Below you find the electron affinity, ionisation energy and band gap of 12 films with (001) faces. None of these values were measured. They were calculated with r2SCAN+rVV10 in VASP. The crystal structures were relaxed before these calculations. This was done with another method, PBEsol.

```
crystal        crystal structure                     film  electron affinity (eV)  ionisation energy (eV)  band gap (eV)
Sc4InN5(001)                I4/m                    6.8 Å                     2.5                    4.11          1.577
PbS(001)               rock salt                   17.7 Å                     3.3                    4.51          1.238
Ge(001)                  diamond         10.0 Å, H-capped                     3.4                    4.87          1.476
AgCl(001)                      –  11 Å, Ag at the surface                     4.1                    5.62          1.561
SrZrO3(001)                 Pnma                   11.5 Å                     1.8                    6.07          4.283
CsI3(001)                   Pnma                   10.1 Å                     4.0                    6.16          2.148
TiO2(001)               I4_1/amd                   12.0 Å                     4.7                    6.46          1.738
RbSO2F(001)               P2_1/m                   20.4 Å                     2.1                    6.56          4.442
Bi2O3(001)               P-42_1c                    5.5 Å                     3.9                    6.71          2.803
HfO2(001)                 P2_1/c                   10.3 Å                     3.2                    7.44          4.231
Al2Ge2O7(001)               C2/c                    9.1 Å                     4.3                    8.39          4.072
TiGe2O6(001)                  C2                   11.6 Å                     4.6                    8.73          4.081
```

A pattern appears when we sort by band gap. As the band gap becomes larger, the ionisation energy mostly becomes higher. Some crystals may break the pattern. Be careful with this trend. For SrZrO3(001), the band gap is 4.283 eV and the ionisation energy is 6.07 eV. For Bi2O3(001), the band gap is 2.803 eV and the ionisation energy is 6.71 eV. Here the larger band gap comes with an ionisation energy that is lower. The ionisation energy is highest for TiGe2O6(001). Its value is 8.73 eV. The ionisation energy is lowest for Sc4InN5(001). Its value is 4.11 eV.